**The band gap and effective hole mass of crystals that contain yttrium**

We calculate the band gap and effective hole mass of 14 crystals that contain yttrium with MS2 in VASP, and the following table reports the results. All structures enter these calculations after a prior relaxation with r2SCAN. The formula of each crystal fixes its mean atomic mass, so this column is not a computed result. The calculations say nothing about whether all of these crystals can be made. Some of them are purely hypothetical.

```
crystal,structure,band gap (eV),mean atomic mass (u),hole mass (mₑ)
Y2Hf2O7,C2/m,4.6,58.80,1.72
YTaO4,P2_1/c,2.9,55.64,3.33
YScBN3,C2/m,0.6,31.12,1.23
LaYTaNbO8,P2,3.8,52.47,1.89
YSc4N5,I4/m,0.3,33.88,0.36
YVSe4,I4_1/amd,0.6,75.96,0.92
YVS4,I4_1/amd,0.9,44.68,1.19
La2YAlO6,R-3,4.7,48.97,1.47
YScAlN3,C2/m,0.6,33.81,0.42
YTi2AgO6,I-42m,1.7,38.85,1.87
YScGaN3,C2/m,0.9,40.93,0.45
Y2Ti2O7,C2/m,4.3,35.05,1.86
LaLu2YO6,P4/mmm,1.3,67.38,0.87
Y2Ge2O7,C2/m,4.4,39.55,2.59
```

As a rule, though not without exception, the crystals with the larger effective hole mass also show the larger band gap. One exception concerns YTaO4 and La2YAlO6: YTaO4 has the larger effective hole mass, 3.33 mₑ compared with 1.47 mₑ, but its band gap, 2.9 eV, is smaller than the 4.7 eV of La2YAlO6. The tendency fails again for YScBN3 and LaLu2YO6. YScBN3 has the larger effective hole mass, 1.23 mₑ against 0.87 mₑ, while its band gap of 0.6 eV remains smaller than the 1.3 eV we find for LaLu2YO6. For the effective hole mass, YTaO4 marks the upper end of the table at 3.33 mₑ, and YSc4N5 marks the lower end at 0.36 mₑ.